Results for films with (11-20) faces that contain tin: electron affinity, minimum direct gap and ionisation energy

The table below lists the electron affinity, minimum direct gap and ionisation energy of 7 films with (11-20) faces that contain tin, as they were calculated with LDA in CP2K. All structures used here had first been relaxed with PBEsol.

| crystal | crystal structure | film | electron affinity (eV) | minimum direct gap (eV) | ionisation energy (eV) |
|---|---|---|---|---|---|
| Si3GeSnC3(11-20) | R3m | 6.7 Å | 4.457 | 0.44 | 4.661 |
| SnC(11-20) | P3m1 | 3.5 Å | 4.152 | 0.25 | 4.399 |
| SnPb2Se3(11-20) | P-3m1 | 8.5 Å | 4.019 | 0.81 | 4.709 |
| Sc2Ni2SnTe(11-20) | R3m | 4.3 Å | 3.701 | 0.28 | 3.948 |
| SiGe2Sn(11-20) | P3m1 | 8.2 Å, H-capped | 3.190 | 1.65 | 4.536 |
| Si2Ge3Sn(11-20) | P3m1 | 6.1 Å, H-capped | 3.134 | 1.51 | 4.577 |
| SiGeSn2(11-20) | R3m | 4.3 Å, H-capped | 3.104 | 1.99 | 4.910 |

The electron affinity ranged from 3.104 eV for SiGeSn2(11-20) to 4.457 eV for Si3GeSnC3(11-20). As a tendency, the minimum direct gap decreased across the table as the electron affinity increased. This did not hold for Si3GeSnC3(11-20) and SnC(11-20). The electron affinity of Si3GeSnC3(11-20) was larger (4.457 eV against 4.152 eV), while its minimum direct gap was larger (0.44 eV against 0.25 eV). Splitting the table into the 4 crystals that contain germanium and the rest gave mean values of the electron affinity of 3.471 eV and 3.957 eV, respectively.